# Defect formation energy, maximum shift of a host atom and outward shift of the neighbours for point defects in crystals that contain sulfur, as calculated

Here we collect 8 point defects in crystals that contain sulfur together with their defect formation energy, maximum shift of a host atom and outward shift of the neighbours. Every value was calculated with PBEsol, using GPAW.

| crystal | crystal structure | defect | defect formation energy (eV) | max. shift of a host atom (Å) | mean outward shift of neighbours (Å) |
|---|---|---|---|---|---|
| VS2 | – | S-on-V antisite, sheet, cell of 36 atoms | 5.057 | 0.173 | -0.11 |
| W3SeS5 | – | W vacancy (next to 4 S and 2 Se), sheet, cell of 26 atoms | 6.632 | 0.118 | -0.03 |
| LiTi2S4 | spinel | Ti-on-Li antisite, cell of 28 atoms | 0.752 | 0.218 | -0.02 |
| HfSeS | – | S-on-Se antisite, sheet, cell of 36 atoms | -0.443 | 0.024 | -0.01 |
| Sn4Se3S5 | Cm | Se vacancy (site 2 of 3), cell of 23 atoms | 1.260 | 0.547 | 0.05 |
| LiGaS2 | P3m1 | Li-on-Ga antisite, cell of 36 atoms | 0.774 | 0.228 | 0.07 |
| InS | Pnnm | In vacancy, cell of 31 atoms | 3.274 | 0.464 | 0.18 |
| HfTaTe2S2 | – | Te vacancy, sheet, cell of 35 atoms | 1.994 | 0.445 | 0.40 |

In most of the table, the outward shift of the neighbours grows with the maximum shift of a host atom, so that a larger maximum shift of a host atom tends to come with a larger outward shift of the neighbours. One exception: the S-on-V antisite in VS2 has a larger maximum shift of a host atom than the S-on-Se antisite in HfSeS (0.173 Å against 0.024 Å), while its outward shift of the neighbours is smaller (-0.11 Å against -0.01 Å). The outward shift of the neighbours ranges from -0.11 Å for the S-on-V antisite in VS2 up to 0.40 Å for the Te vacancy in HfTaTe2S2. All defects here are neutral. Their energies are given for atoms exchanged with the pure elements.